Volume per atom, formation energy and maximum atomic spin moment for crystals that contain chromium

The table lists volume per atom, formation energy and maximum atomic spin moment for 12 crystals that contain chromium, calculated with PBE in VASP. The atomic mass column is taken from the chemical formula alone.

| crystal | volume per atom (Å³) | formation energy (eV/atom) | max. spin moment of an atom (μB) | mean atomic mass (u) |
|---|---|---|---|---|
| Cr3Au2Pd7 (Pmmn) | 15.45 | −0.07 | 3.3 | 107.91 |
| Mg8Cr2Ir15 (C2/m) | 16.48 | −0.22 | 3.3 | 127.27 |
| Zr5CrSb9 (P4/n) | 23.82 | −0.47 | 3.2 | 106.93 |
| Cr3Co3C (Fd-3m) | 10.33 | 0.08 | 0.9 | 49.26 |
| Li2CrFeO4 (I-4m2) | 8.91 | −1.77 | 3.7 | 23.21 |
| Cs2CrAgCl6 (P-3m1) | 31.31 | −1.42 | 2.9 | 63.84 |
| Cr3Ga4Ni9 (Pm-3m) | 12.03 | −0.17 | 2.8 | 60.19 |
| Y2MnCr5 (R3m) | 15.54 | 0.28 | 0.0 | 61.59 |
| CsCr2O6 (Fd-3m) | 13.27 | −1.64 | 0.6 | 36.99 |
| MnCrO3 (R3) | 9.89 | −1.81 | 4.0 | 30.99 |
| VCrCN (R3m) | 8.86 | −0.45 | 2.0 | 32.24 |
| ScCr4Sb2 (P4_2nm) | 16.79 | 0.01 | 0.9 | 70.92 |

The volume per atom is largest for Cs2CrAgCl6, at 31.31 Å³, and smallest for VCrCN, at 8.86 Å³. The volume per atom and the mean atomic mass tend to rise together: a larger volume per atom mostly comes with a higher mean atomic mass.

Compare Cs2CrAgCl6 and Cr3Au2Pd7: the volume per atom is larger for Cs2CrAgCl6 (31.31 Å³, against 15.45 Å³), but the mean atomic mass is lower (63.84 u, against 107.91 u). Mg8Cr2Ir15 and ScCr4Sb2 have nearly the same volume per atom, 16.48 Å³ and 16.79 Å³, but their mean atomic mass differs clearly: 127.27 u against 70.92 u.

PBE usually gives volumes slightly larger than measured, and so densities slightly too low.